For 13 crystals of space group Cmmm, the Young's modulus, Debye temperature and mean nearest-neighbour distance listed here were obtained from calculations with rigid-ion Morse, carried out in LAMMPS.

```
crystal	Young's modulus (GPa)	elastic Debye temperature (K)	mean nearest-neighbour distance (Å)
BaSr2Zr2SnO9	246.1	555.8	2.2339
SrCaZr2O6	247.9	619.2	2.1854
ZrGe3O8	381.9	769.7	1.9063
Ba2SrZr2SnO9	247.5	541.1	2.2367
Sr3ZrTi2O9	244.6	615.0	2.1223
ZrGeO4	348.6	725.9	1.9200
BaSr2Ti3O9	233.4	592.9	2.1293
Ba3Ti2SnO9	225.8	521.0	2.1626
Ti2Sn3O10	310.6	668.4	1.9824
TiGeO4	368.2	821.2	1.9065
Ba2SrSn3O9	229.7	502.2	2.2186
SiGe2SnO8	376.8	775.1	1.8835
TiSnO4	314.4	691.4	1.9713
```

In general, a larger mean nearest-neighbour distance is accompanied by a lower Debye temperature, though the relation is not strict. The tendency does not hold for BaSr2Zr2SnO9 and Ba3Ti2SnO9. With a mean nearest-neighbour distance of 2.2339 Å, BaSr2Zr2SnO9 lies above Ba3Ti2SnO9 at 2.1626 Å, yet the Debye temperature of BaSr2Zr2SnO9 is higher, with 555.8 K against 521.0 K.